A table of surface energy and band gap for films that contain indium

Here we have 7 films that contain indium, and for each one the table lists the surface energy and band gap, all calculated with PBEsol in GPAW.

```
crystal	crystal structure	film	surface energy (J/m²)	band gap (eV)
Sc2AlIn3N6(010)	C2/m	4.8 Å	2.14	0.00
In2CuAgS4(100)	I-4	8.4 Å	0.82	0.79
ScInO3(100)	C2/m	5.7 Å	0.99	1.98
In3Sb2As(10-10)	P-3m1	10.6 Å	0.58	0.00
AlInP2(010)	Cm	4.0 Å	0.65	2.06
Li3GaIn(11-20)	R3m	4.5 Å	0.70	0.00
AlIn2Cu3O6(100)	C2/m	21.1 Å	1.80	0.19
```

Sorting these crystals by band gap tells us nothing clear about their surface energy.